Calculated ionisation energy and effective hole mass for 8 single layers that contain tellurium (r2SCAN, GPAW 26.7.0).

| crystal | ionisation energy (eV) | hole mass (mₑ) |
|---|---|---|
| ScTeCl | 7.3 | 1.7 |
| ZrTe2I2 | 5.6 | 2.0 |
| Ga8Te2Se5S | 5.9 | 2.1 |
| W2MoTe4Se2 | 5.0 | 0.5 |
| VReTe4 | 4.9 | 1.1 |
| GaInTe2 | 5.6 | 2.7 |
| Zr3TeSeS4 | 6.2 | 0.3 |
| PtTe2 | 4.9 | 0.5 |

Plotted against the effective hole mass, the ionisation energy would show no clear pattern for these entries.